Crystals that contain chlorine: calculated band gaps

For 9 crystals that contain chlorine, the band gaps listed here were calculated with rVV10, using Quantum ESPRESSO 7.5. The structures used here had been relaxed beforehand with PBE+D3(BJ). Unlike the other columns, the mean atomic mass comes from the formula, not from the calculations.

```
crystal      structure  mean atomic mass (u)  band gap (eV)
LuScCl6             R3                    54          3.839
ScCl3              R-3                    38          3.557
CaClF             P3m1                    32          4.560
ZrCl4             P2/c                    47          3.521
Ti2As3P2Cl3         Cm                    49          0.000
Cd2AsCl            R3m                    84          0.000
Zr2Br7Cl            P1                    78          2.703
ZrHfCl8             P2                    55          3.553
YScCl6              R3                    43          3.840
```

A larger band gap is, for the most part, accompanied by a lower mean atomic mass. Against this tendency, LuScCl6 has a larger band gap than ZrCl4 (3.839 eV against 3.521 eV) but a higher mean atomic mass (54 u against 47 u). Another counterexample involves ZrHfCl8 and Ti2As3P2Cl3. The band gap of ZrHfCl8 is larger, at 3.553 eV against 0.000 eV for Ti2As3P2Cl3, whereas its mean atomic mass, 55 u, is higher than that of Ti2As3P2Cl3, 49 u.